**Computed elastic constant C13 and band gap of crystals of space group P3m1**

Using r2SCAN in VASP, we calculated the elastic constant C13 and band gap of 6 crystals of space group P3m1, which the table below summarizes.

```
crystal,C13 (GPa),band gap (eV)
HfWC,140,0.0
Al4Bi2SbP,26,0.0
SrAlSiH,22,0.9
SrAlGeH,21,1.0
SrAlSnH,18,0.9
KMgBiH6,5,2.8
```

Of the crystals in the table, HfWC has the highest elastic constant C13 (140 GPa) and KMgBiH6 the lowest elastic constant C13 (5 GPa). The elastic constant C13 mostly decreases as the band gap increases. Compared with SrAlSnH, SrAlGeH has a larger band gap (1.0 eV against 0.9 eV) but a higher elastic constant C13 (21 GPa against 18 GPa), contrary to the trend. Calculations of this kind do not show whether all of these crystals can be made, and some exist only on paper.